## Crystals that contain lanthanum: elastic constant C44 and elastic constant C12

For 8 crystals that contain lanthanum we tabulate the elastic constant C44 and elastic constant C12. These are computed results, obtained with PBE+D3 using CP2K 2026.2.

```
crystal   structure  C44 (GPa)  C12 (GPa)
LaLuO3         P3m1      68.76     145.07
LaBi3    Cu3Au type      23.84      52.77
NaLaPI       P4/mmm      15.64      49.34
LaHg      CsCl type      27.93      49.23
LaSn3    Cu3Au type      35.71      44.90
LaPb3    Cu3Au type      27.04      40.66
LaIn3    Cu3Au type      31.36      34.16
LaAs      rock salt      29.09      19.40
```

In this table there is no clear relation between the elastic constant C12 and the elastic constant C44. The highest elastic constant C12 in the table belongs to LaLuO3, at 145.07 GPa, and the lowest to LaAs, at 19.40 GPa.